# Computed net spin moments per atom of selected crystals that contain nitrogen

For 8 crystals that contain nitrogen, we calculated the net spin moments per atom with HSE06, using the unnamed plane-wave code, and collect the results in the following table. Before these calculations, the structures were relaxed with a different method, PBEsol. Unlike the other columns, the mean atomic mass does not come from the calculations but simply from the formula.

```
crystal     structure  mean atomic mass (u)  net moment per atom (μB)
Ti3CrN4         P-6m2                  31.5                       0.4
MnN            I4/mmm                  34.5                       0.0
Fe4N            Pm-3m                  47.5                       2.2
Mn4Co4CN       P4/mmm                  48.2                       2.1
Nb4VN5         I4/mmm                  49.3                       0.2
Co4N            Pm-3m                  49.9                       1.4
Ni2BrN          P-6m2                  52.8                       1.0
TiIn2Co5N2     I4/mmm                  60.0                       0.7
```

At the two ends of the range in net spin moment per atom are Fe4N, with 2.2 μB, and MnN, with 0.0 μB. In this table, the mean atomic mass and the net spin moment per atom show no clear relation to each other.